Summary of density and bulk modulus for crystals that contain copper

The table lists the density and bulk modulus of 9 crystals that contain copper, calculated with SevenNet-0 in SevenNet.

```
crystal,structure,density (g/cm³),bulk modulus (GPa)
Rb3K3Cu2O2,P-4m2,2.6,18.63
Mn2Cu2SbAs,P2_1/m,7.6,54.23
ZnCuSe2,R3m,5.3,60.28
MgCu2SiSe2S2,Fmm2,4.0,64.61
ZnCd2CuO4,Pm,6.1,99.42
Zr6CuAu2,C2/m,8.9,111.51
FeCu2Sn,Amm2,8.8,120.13
ZnCuO2,Ima2,5.5,130.99
Co3Ni4Cu,P2/m,9.0,187.90
```

The highest bulk modulus in the table is found for Co3Ni4Cu (187.90 GPa), the lowest for Rb3K3Cu2O2 (18.63 GPa). The density and the bulk modulus tend to rise together, with a higher density usually accompanied by a higher bulk modulus. One departure from this is found for Mn2Cu2SbAs compared with MgCu2SiSe2S2. The density is higher for Mn2Cu2SbAs (7.6 g/cm³ against 4.0 g/cm³), but the bulk modulus is lower (54.23 GPa against 64.61 GPa). Likewise, the tendency is not followed by Zr6CuAu2 and ZnCuO2. A higher density is found for Zr6CuAu2 than for ZnCuO2 (8.9 g/cm³ and 5.5 g/cm³, respectively), while the bulk modulus of Zr6CuAu2, at 111.51 GPa, is lower than that of ZnCuO2, at 130.99 GPa. For Zr6CuAu2 (8.9 g/cm³) and Co3Ni4Cu (9.0 g/cm³), the density is nearly the same, whereas the bulk modulus is 111.51 GPa for the former and 187.90 GPa for the latter.